Values: gap between filled and empty levels and maximum atomic spin moment of 9 silver-doped crystals, obtained from HSE06 calculations run in VASP. The geometries come from an earlier relaxation with PBEsol.

```
crystal      crystal structure                                                                defect  gap between filled and empty levels (eV)  max. spin moment of an atom (μB)
Ca2AsCl                   P3m1  Ag-doped, +1.5% biaxial strain in the (0001) plane, cell of 36 atoms                                      0.39                               0.1
CdZnS2                    P3m1                                            Ag-doped, cell of 36 atoms                                      0.31                               0.1
Cs2Mg2I3Br3              P-6m2                                            Ag-doped, cell of 30 atoms                                      0.30                               0.2
BaNiO3                  P6_3mc                                            Ag-doped, cell of 30 atoms                                      0.94                               0.3
SiGeO4                  C222_1                                            Ag-doped, cell of 24 atoms                                      0.71                               0.3
CdHClO                  P6_3mc                                            Ag-doped, cell of 32 atoms                                      0.00                               0.4
Mg2ZnO3                  P-3m1                                            Ag-doped, cell of 24 atoms                                      0.00                               0.4
TiSiO4                    P321                                            Ag-doped, cell of 36 atoms                                      1.84                               0.8
MnO                       R-3m  Ag-doped, −3.6% biaxial strain in the (0001) plane, cell of 28 atoms                                      0.00                               4.5
```

The gap between filled and empty levels does not follow the maximum atomic spin moment in any clear way here.